We calculated the Young's modulus and Poisson's ratio of 7 crystals of space group Immm with PET-OMAD-S, using UPET. The results are summarized in the table.

```
crystal     Young's modulus (GPa)  Poisson's ratio
Sc5In2N7                   306.89             0.23
Zr2Ti2NbN5                 342.30             0.28
WGe3O8                     294.77             0.25
CoW2B2                     502.17             0.24
CuAu3Sn2                    69.89             0.39
NiCu2                      163.66             0.34
SnPb4S5                     65.51             0.29
```

In most cases, a crystal whose Young's modulus is higher has a lower Poisson's ratio. For Zr2Ti2NbN5 and Sc5In2N7, the relation is reversed. The Young's modulus of Zr2Ti2NbN5 is higher (342.30 GPa against 306.89 GPa), but its Poisson's ratio is higher (0.28 against 0.23). Of all entries, Sc5In2N7 shows the lowest Poisson's ratio, 0.23, while CuAu3Sn2 shows the highest, 0.39.